# Densities of states near the Fermi level for a set of crystals of space group C2/m

The values in the table below are the densities of states near the Fermi level of 8 crystals of space group C2/m, calculated with AM05 using SIESTA 5.4.2. For the structures, I took the ones previously relaxed with r2SCAN. The mean atomic mass follows from the formula of each crystal and is not one of the calculated results.

| crystal | DOS within 0.2 eV of the Fermi level (states/eV per atom) | mean atomic mass (u) |
|---|---|---|
| HfWMo2N4 | 0.347 | 76 |
| NiCuAu2Sn4 | 0.348 | 124 |
| VMoSi4 | 0.351 | 43 |
| NiCuAg2Sn4 | 0.357 | 102 |
| CoSi | 0.408 | 44 |
| NiCuPd2Sn4 | 0.470 | 101 |
| Mg4Ni3 | 0.635 | 39 |
| Co2NiCuSn4 | 0.643 | 89 |

The density of states near the Fermi level and the mean atomic mass do not seem to be connected in any obvious way here.